### Calculated outward shift of the neighbours, maximum shift of a host atom and defect formation energy for point defects in crystals that contain tin

These 13 point defects in crystals that contain tin are listed with their outward shift of the neighbours, maximum shift of a host atom and defect formation energy, which we calculated with PBEsol in VASP 6.6.1.

| crystal | crystal structure | defect | mean outward shift of neighbours (Å) | max. shift of a host atom (Å) | defect formation energy (eV) |
|---|---|---|---|---|---|
| HfSn3O8 | Pmmm | O vacancy (site 1 of 4), cell of 23 atoms | -0.02 | 0.186 | 4.19 |
| Cs2SnBr6 | Fm-3m | Br vacancy, cell of 35 atoms | 0.20 | 0.203 | 1.59 |
| Cd2SnO4 | Pbam | O vacancy (4-fold site), cell of 27 atoms | -0.03 | 0.135 | 3.78 |
| Si2GeSn3N8 | Pm | Si-on-Sn antisite (site 2 of 3), cell of 28 atoms | -0.23 | 0.290 | -2.71 |
| Si7Sn | Amm2 | Si-on-Sn antisite, cell of 32 atoms | -0.17 | 0.181 | -0.73 |
| SnS2 | Fd-3m | S-on-Sn antisite, cell of 24 atoms | -0.12 | 0.151 | 3.37 |
| Zr2NiPtSn2 | R3m | Ni-on-Sn antisite (10-fold site), cell of 24 atoms | -0.04 | 0.094 | 3.54 |
| Si3SnO8 | C2 | O vacancy (site 4 of 4), cell of 23 atoms | -0.14 | 0.458 | 3.58 |
| SnSiO4 | Cmmm | Sn-on-Si antisite, +0.8% biaxial strain in the (001) plane, cell of 24 atoms | 0.18 | 0.216 | 3.24 |
| TiSn3SeS7 | Cm | Se-on-Sn antisite (next to 6 S), cell of 24 atoms | -0.06 | 0.093 | 1.76 |
| Rb2Sn2O3 | R-3m | O vacancy, cell of 27 atoms | -0.25 | 0.248 | 4.03 |
| Si7SnC8 | Cm | Si vacancy (site 1 of 7), cell of 31 atoms | 0.19 | 0.282 | 7.93 |
| CdSnTe2 | R-3m | Cd vacancy, cell of 27 atoms | 0.02 | 0.100 | 0.70 |

In this table, maximum shift of a host atom and defect formation energy show no clear relation.

All defects here are neutral. Their energies are for atoms exchanged with the pure elements.